Calculated mean nearest-neighbour distance, formation energy and maximum zone-centre phonon frequency without LO shift of crystals of two elements

Calculations with SevenNet-l3i5 in SevenNet gave the mean nearest-neighbour distance, formation energy and maximum zone-centre phonon frequency without LO shift of 9 crystals of two elements, which are listed in the table. No calculation was needed for the mean atomic mass, which followed from the formula.

| crystal | mean atomic mass (u) | mean nearest-neighbour distance (Å) | formation energy (eV/atom) | max. phonon at Γ, no LO shift (cm⁻¹) |
|---|---|---|---|---|
| GaHg2 (P-62m) | 156.97 | 3.024 | 0.07 | 75.0 |
| Hf2Ag (I4/mmm) | 154.95 | 3.024 | -0.12 | 147.0 |
| TaW5 (Cmmm) | 183.36 | 2.754 | -0.08 | 191.1 |
| TaN (zinc blende) | 97.48 | 2.062 | -0.72 | 217.2 |
| Co3Pt (Cu3Au type) | 92.97 | 2.583 | -0.08 | 220.1 |
| Ni2Pd (P-3m1) | 74.60 | 2.516 | 0.06 | 279.4 |
| TiCu (P4/nmm) | 55.71 | 2.604 | -0.17 | 288.0 |
| Sc2O3 (P-3m1) | 27.58 | 2.115 | -3.43 | 538.5 |
| Nb2O5 (C2/m) | 37.97 | 1.878 | -2.46 | 926.5 |

The mean atomic mass mostly rose with the formation energy across the table. Against this, Ni2Pd had a higher formation energy than Hf2Ag (0.06 eV/atom and -0.12 eV/atom), while its mean atomic mass was lower (74.60 u and 154.95 u). The highest formation energy in the table belonged to GaHg2 (0.07 eV/atom), the lowest to Sc2O3 (-3.43 eV/atom).